Density of states near the Fermi level, maximum shift of a host atom and defect formation energy of nickel vacancies

Listed below are 7 nickel vacancies together with their density of states near the Fermi level, maximum shift of a host atom and defect formation energy, each obtained from an LDA calculation in VASP.

```
crystal   crystal structure                                                                 defect  DOS within 0.4 eV of the Fermi level (states/eV per atom)  max. shift of a host atom (Å)  defect formation energy (eV)
Zr2Ni                I4/mcm                                           Ni vacancy, cell of 23 atoms                                                      1.070                          0.076                           2.0
Co2NiSi6              P-3m1                                           Ni vacancy, cell of 35 atoms                                                      0.254                          0.086                           2.7
CoNi3Si8               Pmmm                             Ni vacancy (site 2 of 2), cell of 23 atoms                                                      0.257                          0.139                           2.7
Fe2Ni                I4/mmm  Ni vacancy, −0.5% biaxial strain in the (001) plane, cell of 26 atoms                                                      1.263                          0.032                           2.3
La2NiSi3              P-6m2                                           Ni vacancy, cell of 23 atoms                                                      0.596                          0.215                           1.3
Ni                      fcc                                           Ni vacancy, cell of 26 atoms                                                      1.585                          0.028                           1.8
NiPtSi2                P4mm                                           Ni vacancy, cell of 31 atoms                                                      0.282                          0.129                           1.9
```

The density of states near the Fermi level and the maximum shift of a host atom broadly move in opposite directions: entries whose density of states near the Fermi level is higher mostly have a maximum shift of a host atom that is smaller. An exception is the Ni vacancy in La2NiSi3 compared with the Ni vacancy in Co2NiSi6: although the density of states near the Fermi level of the Ni vacancy in La2NiSi3 is higher (0.596 states/eV per atom against 0.254 states/eV per atom), its maximum shift of a host atom is larger (0.215 Å against 0.086 Å). At 0.215 Å, the maximum shift of a host atom of the Ni vacancy in La2NiSi3 exceeds that of every other entry, and at 0.028 Å, the maximum shift of a host atom of the Ni vacancy in Ni is below all the rest. The 4 crystals that contain silicon have a mean maximum shift of a host atom of 0.142 Å, against 0.045 Å for the rest. Each defect is neutral, and the energies given correspond to exchange of atoms with the pure elements.